I ran LDA calculations in Elk for 7 crystals of space group Pmc2_1. The table gives their band gaps. I took structures that had already been relaxed with rev-vdW-DF2. The mean atomic mass is simply taken from the composition.

| crystal | band gap (eV) | mean atomic mass (u) |
|---|---|---|
| Pb2TeSe | 0.4 | 155.2 |
| GeSnTeSe | 0.5 | 99.5 |
| Ge2TeSe | 0.4 | 88.0 |
| GeSnSe2 | 0.5 | 87.3 |
| Sn2SeS | 0.6 | 87.1 |
| Ge2SeS | 0.8 | 64.1 |
| GeSnS2 | 0.9 | 63.9 |

Band gap and mean atomic mass mostly move in opposite directions. Where the band gap is larger, the mean atomic mass is usually lower. GeSnTeSe is one case that doesn't fit. Its band gap of 0.5 eV is larger than the 0.4 eV of Ge2TeSe. Its mean atomic mass of 99.5 u is higher than the 88.0 u of Ge2TeSe. Averaged over the 3 crystals that contain sulfur, the band gap is 0.8 eV. For the rest it is 0.5 eV.